### Point defects in crystals that contain oxygen: distance to the site's neighbours and change in volume per atom

We calculate the distance to the site's neighbours and change in volume per atom of 8 point defects in crystals that contain oxygen. We use PET-MAD-S 1.6 and run the calculations in UPET. The table below shows the results.

| crystal | crystal structure | defect | mean distance to neighbours (Å) | change in volume (%) |
|---|---|---|---|---|
| Y2BiO2 | I4/mmm | 10% S | 2.504 | 4.207 |
| SrSnO3 | Imma | 8.33% Cl | 2.476 | 7.659 |
| ZrO2 | I4_1/amd | 5% F | 2.249 | 1.061 |
| MgZn2O3 | I-4m2 | Y-doped, −2.4% biaxial strain in the (001) plane, cell of 30 atoms | 2.126 | 1.667 |
| SiGeSn2O8 | Immm | 12.5% Bi | 2.094 | 1.013 |
| Ru3WO8 | R-3 | 6.25% F | 2.087 | 0.867 |
| ReO3 | ReO3 type | 25% Ta | 1.939 | 2.954 |
| HfWO4 | Cmmm | Si-doped, cell of 24 atoms | 1.807 | −5.119 |

As a rule, a larger change in volume per atom comes with a larger distance to the site's neighbours. The rule is a tendency, not a law. ZrO2 with 5% F has a change in volume per atom of 1.061 % and a distance to the site's neighbours of 2.249 Å. ReO3 with 25% Ta has a larger change in volume per atom, 2.954 %. Its distance to the site's neighbours, 1.939 Å, is nonetheless smaller. This pair goes against the trend.